Density, mean nearest-neighbour distance and band gap for crystals of space group C2/m

Set: 9 crystals of space group C2/m. Quantities: density, mean nearest-neighbour distance and band gap. Source: r2SCAN+rVV10 calculations in VASP 6.6.1. Mean atomic mass comes from the formula, not from the calculations.

| crystal | density (g/cm³) | mean atomic mass (u) | mean nearest-neighbour distance (Å) | band gap (eV) |
|---|---|---|---|---|
| ZrTiC2 | 5.819 | 41 | 2.23 | 0.00 |
| Zn3Bi2S2Cl8 | 4.513 | 64 | 2.54 | 3.00 |
| VPt2S6 | 6.368 | 70 | 2.39 | 0.00 |
| Cd3Bi2S2Cl8 | 4.711 | 74 | 2.60 | 2.99 |
| RuSe4 | 6.519 | 83 | 2.43 | 0.00 |
| Hg3Bi2S2Cl8 | 5.713 | 91 | 2.59 | 3.37 |
| TiPtSe4 | 6.929 | 93 | 2.54 | 0.00 |
| HfPtSe4 | 7.999 | 115 | 2.57 | 0.18 |
| SnSb2Te4 | 6.318 | 125 | 3.06 | 0.38 |

One element changes down a group: Zn3Bi2S2Cl8 3.00 eV, Cd3Bi2S2Cl8 2.99 eV, Hg3Bi2S2Cl8 3.37 eV. The band gap does not move in one direction throughout. In most cases, where the band gap is larger, the mean nearest-neighbour distance is larger. Not all pairs follow the trend. Zn3Bi2S2Cl8 has a larger band gap than SnSb2Te4 (3.00 eV vs. 0.38 eV). Its mean nearest-neighbour distance is smaller, though: 2.54 Å vs. 3.06 Å. Split the table by whether the crystals contain chlorine. The 3 that do have a mean band gap of 3.12 eV. The others have 0.09 eV.